Lattice parameter b and lattice parameter a across crystals of space group Pmmm that contain niobium

The table lists lattice parameter b and lattice parameter a for 7 crystals of space group Pmmm that contain niobium. All values were calculated with optB88-vdW in SIESTA.

| crystal | b (Å) | a (Å) |
|---|---|---|
| Ta3Nb4W | 4.6594 | 3.289 |
| Ta3NbW4 | 4.5640 | 3.236 |
| Ti6Nb2Si7Ge | 4.5087 | 3.619 |
| Ta3Nb3W2 | 4.6170 | 3.274 |
| Ti5Nb | 3.8538 | 2.967 |
| NbVSi2 | 3.8180 | 3.435 |
| Ta3Nb5 | 4.6738 | 3.311 |

- No crystal in the table exceeds Ta3Nb5 in lattice parameter b, at 4.6738 Å. None falls below NbVSi2, at 3.8180 Å.
- Lattice parameter a and lattice parameter b show no clear relation in this table.
- The 4 crystals that contain tantalum have a mean lattice parameter b of 4.6285 Å. The others average 4.0602 Å.